## Values of substitution energy, change in volume per atom and distance to the site's neighbours in point defects in crystals that contain germanium

The table below lists the substitution energy, change in volume per atom and distance to the site's neighbours of 9 point defects in crystals that contain germanium, all calculated with PBEsol in GPAW.

```
crystal   crystal structure                      defect  substitution energy (eV)  change in volume (%)  mean distance to neighbours (Å)
Ba2Ge                  Pnma  Sn-doped, cell of 24 atoms                     -0.31                   1.6                             3.61
Si3Ge                 P-6m2   P-doped, cell of 32 atoms                      0.12                  -0.6                             2.36
Si2Ge3C                P3m1  Ga-doped, cell of 24 atoms                      0.19                   0.2                             2.38
GeSeS            I2_12_12_1  Ga-doped, cell of 36 atoms                      0.25                  -1.5                             2.36
Si2Ge3Sn                 Cm  In-doped, cell of 24 atoms                      0.32                  -0.5                             2.56
SiGe                   P3m1  As-doped, cell of 24 atoms                      0.44                   0.0                             2.47
GeSn            zinc blende   B-doped, cell of 32 atoms                      1.19                  -4.6                             2.15
Si2GeC                 P3m1  Sn-doped, cell of 36 atoms                      1.25                   1.0                             2.47
Co8Si7Ge                 R3  Au-doped, cell of 32 atoms                      2.69                   2.8                             2.63
```

On the whole, the distance to the site's neighbours rises with the change in volume per atom. Ga-doped Si2Ge3C and In-doped Si2Ge3Sn run against this pattern. Ga-doped Si2Ge3C has the larger change in volume per atom (0.2 % vs. -0.5 %), and still its distance to the site's neighbours, 2.38 Å, is smaller than the 2.56 Å found for In-doped Si2Ge3Sn. The change in volume per atom ranges from -4.6 % for B-doped GeSn to 2.8 % for Au-doped Co8Si7Ge. Each defect is neutral, and its energy is defined for atoms exchanged with the pure elements.